# Lattice parameter c and band gap in a set of crystals of space group P6_3 that contain oxygen

Here we look at 9 crystals of space group P6_3 that contain oxygen. Their lattice parameter c and band gap were calculated with r2SCAN, using VASP, and are given in the table.

| crystal | c (Å) | band gap (eV) |
|---|---|---|
| CsAlSiO4 | 8.82 | 5.410 |
| RbAlSiO4 | 8.81 | 5.266 |
| KAlSiO4 | 8.78 | 5.222 |
| SiGeO4 | 8.88 | 5.112 |
| KScSiO4 | 9.31 | 4.803 |
| NaAlSiO4 | 8.82 | 4.722 |
| KGaSiO4 | 8.93 | 4.627 |
| SnSiO4 | 9.39 | 3.775 |
| SiSbAsO7 | 13.02 | 2.990 |

When we compare the band gap with the lattice parameter c, we see that a larger band gap usually comes with a smaller lattice parameter c. CsAlSiO4 and KAlSiO4 depart from this pattern. The band gap is larger for CsAlSiO4 (5.410 eV) than for KAlSiO4 (5.222 eV), yet the lattice parameter c of CsAlSiO4, at 8.82 Å, is larger than the 8.78 Å found for KAlSiO4.